## Poisson's ratio, Young's modulus, density and Debye temperature in crystals of space group P-4m2

The following table contains calculated Poisson's ratio, Young's modulus, density and Debye temperature for 9 crystals of space group P-4m2. The calculations used SevenNet-l3i5 as implemented in SevenNet.

| crystal | Poisson's ratio | Young's modulus (GPa) | density (g/cm³) | elastic Debye temperature (K) |
|---|---|---|---|---|
| Na4InBH8Cl2O8 | 0.29 | 41.61 | 2.41 | 373 |
| TiAlN2 | 0.35 | 184.37 | 3.71 | 636 |
| Ga2SbP | 0.28 | 77.18 | 4.86 | 283 |
| In3AgP2Te2 | 0.31 | 48.81 | 5.23 | 201 |
| CdPbP2 | 0.32 | 53.91 | 5.57 | 209 |
| In3AuP2Te2 | 0.35 | 40.30 | 5.87 | 171 |
| GaInBi2 | 0.38 | 27.02 | 6.84 | 121 |
| Gd2O3 | 0.33 | 111.46 | 7.24 | 315 |
| NbGa2W5 | 0.37 | 191.00 | 14.86 | 288 |

Of the crystals listed, GaInBi2 has the highest Poisson's ratio (0.38) and Ga2SbP the lowest (0.28). The table shows a tendency for the Poisson's ratio to rise with the density. CdPbP2 and TiAlN2 are one exception. CdPbP2 has the higher density of the two, 5.57 g/cm³ compared with 3.71 g/cm³, while its Poisson's ratio, 0.32, is lower than that of TiAlN2, 0.35.